# Calculated surface energy and mean nearest-neighbour distance of films with (11-20) faces

Using LAMMPS 22 Jul 2025 and EAM, we calculated the surface energy and mean nearest-neighbour distance for 8 films with (11-20) faces, and the table shows the results.

```
crystal,crystal structure,film,surface energy (J/m²),mean nearest-neighbour distance (Å)
Al3Ni(11-20),R-3m,4.2 Å,1.4,2.569
Ni2Cu5(11-20),R-3m,6.3 Å,2.5,2.495
Ag(11-20),P6_3/mmc,4.3 Å,1.1,2.772
TaWMo(11-20),P3m1,9.1 Å,2.3,2.729
CoCu(11-20),R-3m,6.1 Å,2.0,2.480
AlCoNi(11-20),P3m1,6.5 Å,2.7,2.445
CoNiPt(11-20),P3m1,3.9 Å,2.6,2.492
FePd(11-20),R-3m,5.3 Å,1.8,2.559
```

Look down the table and a trend appears: crystals whose mean nearest-neighbour distance is larger usually have a surface energy that is lower. The trend does not hold for Ni2Cu5(11-20) and CoCu(11-20). With 2.495 Å against 2.480 Å, Ni2Cu5(11-20) is the one whose mean nearest-neighbour distance is larger, but its surface energy is higher (2.5 J/m² against 2.0 J/m²). Ag(11-20) has the largest mean nearest-neighbour distance in the table, at 2.772 Å, and AlCoNi(11-20) the smallest, at 2.445 Å.